I calculated the volume per atom and formation energy of 10 crystals of space group P4/m with PBEsol in GPAW, and the results are in the table below.

| crystal | volume per atom (Å³) | formation energy (eV/atom) |
|---|---|---|
| Cs2SnPbI6 | 46.3 | -1.1675 |
| Cs2SnPbBr6 | 38.5 | -1.3945 |
| Cs2GeSnBr6 | 35.3 | -1.3113 |
| Cs2SnPbCl6 | 33.7 | -1.5349 |
| Li2NbBiSe6 | 25.3 | -0.4259 |
| Sr2ZrSnO6 | 13.5 | -2.8590 |
| Sr4ZrHf2TiO12 | 13.2 | -3.3501 |
| HfGe2SnO6 | 12.5 | -1.7605 |
| HfCd2SnO6 | 12.5 | -1.8954 |
| Na2TaNbO6 | 11.9 | -2.6217 |

Of all the crystals here, Li2NbBiSe6 has the highest formation energy (-0.4259 eV/atom), while Sr4ZrHf2TiO12 has the lowest (-3.3501 eV/atom). As a rule, a larger volume per atom goes with a higher formation energy in this table, with some exceptions. Cs2SnPbBr6 and Li2NbBiSe6 go against this. The volume per atom of Cs2SnPbBr6 is larger (38.5 Å³ against 25.3 Å³), but its formation energy is lower than that of Li2NbBiSe6 (-1.3945 eV/atom against -0.4259 eV/atom). The same happens with Sr2ZrSnO6 and HfGe2SnO6. Although Sr2ZrSnO6 has a larger volume per atom than HfGe2SnO6 (13.5 Å³ versus 12.5 Å³), it has a formation energy of -2.8590 eV/atom, which is lower than the -1.7605 eV/atom found for HfGe2SnO6. For the 5 crystals that contain oxygen, the average formation energy is -2.4973 eV/atom. For all the others it is -1.1668 eV/atom. Whether every one of these crystals can be made is not something these calculations can tell us, and a few exist only on paper.